Calculated maximum atomic spin moments for crystals of three elements

The table lists the maximum atomic spin moments of 13 crystals of three elements, calculated with PBEsol in VASP. The mean atomic mass follows from the formula alone and does not depend on the calculations.

| crystal | max. spin moment of an atom (μB) | mean atomic mass (u) |
|---|---|---|
| Li3Ce2Ag (R-3m) | 0.8 | 68.2 |
| Cr3SiP (P-42_1m) | 1.3 | 43.0 |
| CoNi2Ru (P3m1) | 1.4 | 69.3 |
| TmNiBi (half-Heusler) | 1.5 | 145.5 |
| Co3PdIr (P2/m) | 1.9 | 95.1 |
| Co3NiPd4 (R-3m) | 1.9 | 82.6 |
| CoRu2Sn (P4_2/mmc) | 1.9 | 94.9 |
| Hf2CrN3 (Immm) | 2.3 | 75.2 |
| Mg3VO4 (Pm-3m) | 2.4 | 23.5 |
| MnFe2Co2 (Fmm2) | 2.5 | 56.9 |
| AlFe2O4 (spinel) | 3.8 | 29.0 |
| MnAs2O4 (P4_2/mbc) | 4.4 | 38.4 |
| EuIrGe3 (I4mm) | 6.5 | 112.4 |

EuIrGe3 has the largest maximum atomic spin moment in the table, and Li3Ce2Ag has the smallest maximum atomic spin moment. Ordering the crystals by maximum atomic spin moment does not produce a recognizable trend in the mean atomic mass.